## Minimum direct gap and volume per atom of crystals that contain selenium

This data set holds 17 crystals that contain selenium with their minimum direct gap and volume per atom, all calculated with r2SCAN+D3(BJ) using VASP.

```
crystal             minimum direct gap (eV)  volume per atom (Å³)
W2Te2SeS (P3m1)                        1.18                22.183
AlPSe4 (I222)                          1.81                27.895
HSe (P4_12_12)                         2.99                18.223
SbAs3Te4Se2 (Pm)                       0.47                27.580
In8Se5S3 (P3m1)                        0.97                28.431
BiSb5Te7Se2 (Cm)                       0.33                32.048
BeSe (NiAs type)                       3.02                14.537
Al2SeS (P-3m1)                         2.72                23.213
WMo2Se6 (Cm)                           1.57                20.500
In2Se3 (P-3m1)                         0.84                25.880
H2Se (P4_2nm)                          4.13                16.599
Mg3CdSe2S2 (Cmm2)                      2.81                24.582
Ga2TeSe (Cm)                           1.41                27.491
ZnSe (zinc blende)                     1.94                22.360
BiAsTe2Se (R3m)                        0.43                29.455
BiSb3Te3Se3 (R3m)                      0.16                30.300
WMoSe4 (P-6m2)                         1.35                20.503
```

Where the volume per atom was larger, the minimum direct gap was mostly smaller. AlPSe4 and W2Te2SeS did not fit this. The volume per atom of AlPSe4 was larger (27.895 Å³ against 22.183 Å³), but its minimum direct gap, 1.81 eV, was larger than the 1.18 eV of W2Te2SeS. The 3 crystals that contain bismuth averaged 30.601 Å³ in volume per atom, while all other crystals averaged 22.855 Å³.